### Crystals that contain oxygen: mean nearest-neighbour distance, band gap and maximum atomic spin moment

Below you'll find 6 crystals that contain oxygen with their mean nearest-neighbour distance, band gap and maximum atomic spin moment. These are calculated values. The method was vdW-DF2, run in SIESTA.

```
crystal,structure,mean nearest-neighbour distance (Å),band gap (eV),max. spin moment of an atom (μB)
VWO4,Cmmm,2.00,0.0,1.812
TaVO4,Cmmm,2.02,0.0,1.829
Sr2ZrRuO6,Pmna,2.18,0.0,1.366
NbVO4,Cmmm,2.04,0.0,1.702
TiVO4,Cmmm,1.97,0.0,0.989
FeO2,Fd-3m,1.93,0.0,1.817
```

The largest mean nearest-neighbour distance belongs to Sr2ZrRuO6, with 2.18 Å. The smallest belongs to FeO2, with 1.93 Å. I see no clear relation between maximum atomic spin moment and mean nearest-neighbour distance in this table.